# Calculated mean nearest-neighbour distance and formation energy of crystals of space group I4/mmm

This entry covers 9 crystals of space group I4/mmm. Their mean nearest-neighbour distance and formation energy were calculated with PET-OMat-S, using UPET.

| crystal | mean nearest-neighbour distance (Å) | formation energy (eV/atom) |
|---|---|---|
| Ti3CN2 | 2.1269 | −1.51 |
| HfCo2Si2 | 2.3650 | −0.75 |
| ZrRu2Si2 | 2.5068 | −0.77 |
| LaMn2Si2 | 2.5362 | −0.57 |
| SrNi2Ge2 | 2.5651 | −0.51 |
| ZrSi2 | 2.6753 | −0.40 |
| Al4Cu | 2.6966 | −0.07 |
| BaAg2Ge2 | 2.8305 | −0.34 |
| TlPd3 | 2.8481 | −0.21 |

Sorting by mean nearest-neighbour distance roughly sorts by formation energy in the same direction. The match is not exact. ZrRu2Si2 has a larger mean nearest-neighbour distance than HfCo2Si2, at 2.5068 Å against 2.3650 Å. Yet its formation energy is lower, at −0.77 eV/atom against −0.75 eV/atom. The largest mean nearest-neighbour distance here is 2.8481 Å, for TlPd3. The smallest is 2.1269 Å, for Ti3CN2.